For 16 crystals of space group P3m1 that contain phosphorus, Young's modulus, elastic constant C12 and elastic constant C13 were computed. The method was MACE-MPA-0, and the program was MACE. The table shows the results.

| crystal | Young's modulus (GPa) | C12 (GPa) | C13 (GPa) |
|---|---|---|---|
| MnMoAsP | 248.70 | 93.1 | 129 |
| Al6AsP2N3 | 116.66 | 82.0 | 82 |
| CrCoAsP | 141.91 | 77.6 | 111 |
| Al3In3P4N2 | 83.09 | 69.5 | 54 |
| Al3P2N | 104.15 | 68.2 | 67 |
| Al3AsP2 | 107.37 | 64.9 | 55 |
| Al3As2P | 97.81 | 62.9 | 54 |
| AlInP2 | 92.08 | 62.7 | 44 |
| AlIn5As2P4 | 71.20 | 53.5 | 35 |
| Ga6As5P | 88.74 | 51.7 | 36 |
| Al2GaSbP2 | 89.30 | 51.1 | 44 |
| AlTlAsP | 61.65 | 50.2 | 43 |
| In3AsPN | 69.97 | 49.6 | 47 |
| AlIn2As2P | 67.98 | 44.4 | 36 |
| InBP2 | 63.29 | 40.8 | 70 |
| Ga3SbP2 | 82.80 | 39.7 | 41 |

MnMoAsP has the highest Young's modulus in the table, 248.70 GPa. The lowest Young's modulus belongs to AlTlAsP, with 61.65 GPa. Crystals with a higher elastic constant C12 mostly have a higher Young's modulus as well. AlTlAsP does not follow this. Its elastic constant C12 is higher than that of Ga3SbP2, 50.2 GPa against 39.7 GPa. Yet its Young's modulus is lower: 61.65 GPa against 82.80 GPa. Limitation: the calculations do not establish that each crystal can be made. Some are purely hypothetical.